Below are the density of states near the Fermi level, outward shift of the neighbours, defect formation energy and maximum shift of a host atom of 9 point defects in crystals that contain hafnium. All values were calculated with LDA using VASP.

| crystal | crystal structure | defect | DOS within 0.4 eV of the Fermi level (states/eV per atom) | mean outward shift of neighbours (Å) | defect formation energy (eV) | max. shift of a host atom (Å) |
|---|---|---|---|---|---|---|
| HfTiC2 | R-3m | C vacancy, cell of 27 atoms | 0.2 | 0.09 | 1.092 | 0.124 |
| ZrHfTiN3 | P3m1 | N vacancy (next to 3 Ti and 3 Zr), cell of 23 atoms | 0.4 | 0.07 | 3.687 | 0.098 |
| Hf3TiC4 | R-3m | C vacancy (next to 6 Hf), cell of 31 atoms | 0.2 | 0.06 | 1.495 | 0.068 |
| HfWN | P31m | Hf-on-W antisite, cell of 27 atoms | 0.3 | 0.06 | −1.645 | 0.065 |
| HfAl2W3C2 | P3m1 | Hf-on-W antisite (site 3 of 3), cell of 32 atoms | 0.4 | 0.03 | −1.641 | 0.080 |
| HfTiW2Si4 | Pmm2 | Ti-on-W antisite (site 1 of 2), cell of 32 atoms | 0.5 | 0.02 | −0.866 | 0.026 |
| Hf2Si | I4/mcm | Si vacancy, cell of 23 atoms | 0.5 | −0.01 | 3.867 | 0.039 |
| Mg3Hf3Tl2 | Amm2 | Mg-on-Tl antisite (site 1 of 2), cell of 32 atoms | 0.6 | −0.01 | 0.656 | 0.044 |
| Hf2TiWO8 | Cmmm | O vacancy (next to 2 Hf and 1 Ti), cell of 23 atoms | 0.5 | −0.04 | 7.244 | 0.132 |

In most cases, the crystals whose outward shift of the neighbours is larger have a lower density of states near the Fermi level. Not every pair follows this. For the N vacancy in ZrHfTiN3, the outward shift of the neighbours is larger than for the C vacancy in Hf3TiC4 (0.07 Å against 0.06 Å), but the density of states near the Fermi level is higher (0.4 states/eV per atom against 0.2 states/eV per atom). Outward shift of the neighbours ranges from −0.04 Å for the O vacancy in Hf2TiWO8 to 0.09 Å for the C vacancy in HfTiC2. Outward shift of the neighbours averages 0.06 Å among the 3 crystals that contain carbon and 0.02 Å among the others. Neutral defects are assumed throughout, and the energies are for exchange of atoms with the pure elements.